Density and mean nearest-neighbour distance, computed for crystals that contain gallium

The following table gives density and mean nearest-neighbour distance for 15 crystals that contain gallium, as calculated by UPET 0.3.1 at the PET-OMat-S level. Unlike the other columns, mean atomic mass does not come from the calculations but from the formula.

\begin{tabular}{lrrr}
\hline
crystal & density (g/cm³) & mean atomic mass (u) & mean nearest-neighbour distance (Å) \\
\hline
Ga2NiO4 (I4/mmm) & 5.7 & 37 & 1.826 \\
Al5Ga3N8 (P-4) & 4.3 & 29 & 1.915 \\
AlGa3In2N6 (P31m) & 5.9 & 46 & 1.969 \\
GaFe3O6 (R3) & 5.3 & 33 & 1.977 \\
Al2GaInAsN3 (Amm2) & 5.0 & 44 & 2.024 \\
ScGaN2 (P-4m2) & 4.5 & 36 & 2.028 \\
GaInCo6N2 (P4/mmm) & 8.6 & 57 & 2.046 \\
Nb4AlGaC2 (P-6m2) & 6.9 & 62 & 2.362 \\
Ga2In2SbP3 (Pmm2) & 4.7 & 73 & 2.487 \\
Ga5InSb4As2 (Cm) & 5.3 & 92 & 2.599 \\
Ga2PtRu (P4/mmm) & 12.5 & 109 & 2.637 \\
TbYGa4 (P6/mmm) & 6.9 & 88 & 2.687 \\
ZrGaAu (half-Heusler) & 9.5 & 119 & 2.730 \\
MgGa2AgGe2 (P3m1) & 5.8 & 69 & 2.733 \\
Ga3Pb (Cu3Au type) & 7.5 & 104 & 3.188 \\
\hline
\end{tabular}

A higher mean atomic mass mostly goes with a larger mean nearest-neighbour distance. AlGa3In2N6 departs from the tendency relative to ScGaN2: mean atomic mass 46 u against 36 u, mean nearest-neighbour distance 1.969 Å against 2.028 Å. Its mean nearest-neighbour distance is thus smaller although its mean atomic mass is higher. Mean nearest-neighbour distance ranges from 1.826 Å for Ga2NiO4 to 3.188 Å for Ga3Pb.